This table gives the lattice parameter b and lattice parameter a of 7 crystals of space group Cm that contain oxygen. The figures were calculated, using rev-vdW-DF2 within Quantum ESPRESSO. Bear in mind that the mean atomic mass is a property of the formula alone and not an output of the calculations.

| crystal | mean atomic mass (u) | b (Å) | a (Å) |
|---|---|---|---|
| Mg2CuGeO4 | 31 | 4.1864 | 4.28 |
| Mg3GeO4 | 26 | 4.2317 | 4.30 |
| MgSn3O4 | 56 | 4.4684 | 5.04 |
| CdSn3O4 | 67 | 4.5763 | 5.16 |
| BaSn3O4 | 70 | 4.8817 | 5.27 |
| HfCu2SnO4 | 61 | 5.4212 | 5.64 |
| Cu2GeSnO4 | 48 | 5.4292 | 5.45 |

The lattice parameter b ranges from 4.1864 Å for Mg2CuGeO4 up to 5.4292 Å for Cu2GeSnO4. There is a tendency, rather than a strict rule, for a larger lattice parameter a to accompany a larger lattice parameter b. Compare HfCu2SnO4 with Cu2GeSnO4. The lattice parameter a is 5.64 Å for HfCu2SnO4 and 5.45 Å for Cu2GeSnO4, so HfCu2SnO4 has the larger lattice parameter a, but its lattice parameter b is smaller: 5.4212 Å against 5.4292 Å.